The minimum direct gap, electron affinity and ionisation energy of 7 films that contain sulfur are collected here. Each value is the result of a calculation with revTPSS in VASP. The structures were relaxed with a different method, PBEsol, before these calculations.

| crystal | crystal structure | film | minimum direct gap (eV) | electron affinity (eV) | ionisation energy (eV) |
|---|---|---|---|---|---|
| KCSN(010) | Pbcm | 9.9 Å | 4.49 | 1.565 | 5.99 |
| BaZnSO(100) | Cmcm | 7.8 Å | 2.22 | 2.302 | 4.52 |
| Zn2TeS(11-20) | R3m | 4.0 Å | 2.89 | 2.857 | 5.75 |
| ZnS(11-20) | wurtzite | 11.3 Å | 2.81 | 3.344 | 6.16 |
| SnPbSeS(11-20) | R3m | 6.3 Å | 0.71 | 3.860 | 4.19 |
| Ge2TeS(11-20) | R3m | 8.0 Å | 0.88 | 4.050 | 4.80 |
| HgS(10-10) | P6_3mc | 3.6 Å | 1.01 | 4.096 | 5.11 |

In most pairs of crystals, the one with the larger electron affinity has the smaller minimum direct gap. HgS(10-10) and SnPbSeS(11-20) go against this. Although HgS(10-10) has the larger electron affinity of the two (4.096 eV and 3.860 eV), its minimum direct gap of 1.01 eV is larger than the 0.71 eV of SnPbSeS(11-20). The electron affinity ranges from 1.565 eV for KCSN(010) to 4.096 eV for HgS(10-10).